For 9 crystals of space group I4/mcm that contain indium, the table gives the minimum optical phonon frequency and band gap. These are calculated values, obtained with PBE in VASP 6.6.1.

| crystal | min. optical phonon at Γ (cm⁻¹) | band gap (eV) |
|---|---|---|
| In2Ni | 81.2 | 0.00 |
| KInTe2 | 47.4 | 1.00 |
| ZnIn2 | 46.7 | 0.00 |
| RbInTe2 | 43.9 | 1.12 |
| NaInTe2 | 37.0 | 0.61 |
| InS | -40.2 | 0.30 |
| InTe | -50.9 | 0.00 |
| LiInTe2 | -132.9 | 0.43 |
| AlInO3 | -261.9 | 0.76 |

A clear trend appears in LiInTe2 0.43 eV, NaInTe2 0.61 eV, KInTe2 1.00 eV, RbInTe2 1.12 eV: as one element moves down its group, the band gap goes up at each step. If we sort the crystals by band gap, their minimum optical phonon frequency follows no clear pattern.

When you read the phonon frequencies below, look first for negative numbers. By convention these denote imaginary frequencies, which show that the structure in this form is not stable.